**Minimum direct gap, mean nearest-neighbour distance and formation energy of crystals of space group C2/m**

Below are the calculated minimum direct gap, mean nearest-neighbour distance and formation energy of 10 crystals of space group C2/m. The calculations used PBEsol as implemented in GPAW.

```
crystal     minimum direct gap (eV)  mean nearest-neighbour distance (Å)  formation energy (eV/atom)
BaSr3F8                       6.774                                 2.50                       −3.91
Zr2HfSiO8                     2.555                                 1.92                       −3.20
Hf4SnO10                      2.733                                 2.18                       −3.10
Hf2In2O7                      2.636                                 1.99                       −2.49
Sn2OF5                        2.508                                 2.01                       −2.31
V2Cd2O7                       2.583                                 1.80                       −1.94
Hf3N4                         0.904                                 2.15                       −1.74
Sc3AlIn2N6                    1.319                                 2.19                       −1.13
Al5InN6                       3.314                                 2.01                       −0.98
Si3Sn2                        0.203                                 2.45                        0.10
```

Of all the entries, BaSr3F8 reaches the largest mean nearest-neighbour distance and V2Cd2O7 the smallest, with 2.50 Å and 1.80 Å respectively. Sorting the crystals by mean nearest-neighbour distance does not bring any clear order into their formation energies. Hf4SnO10 and Sc3AlIn2N6 have nearly the same mean nearest-neighbour distance (2.18 Å and 2.19 Å), yet their formation energies differ clearly: −3.10 eV/atom and −1.13 eV/atom.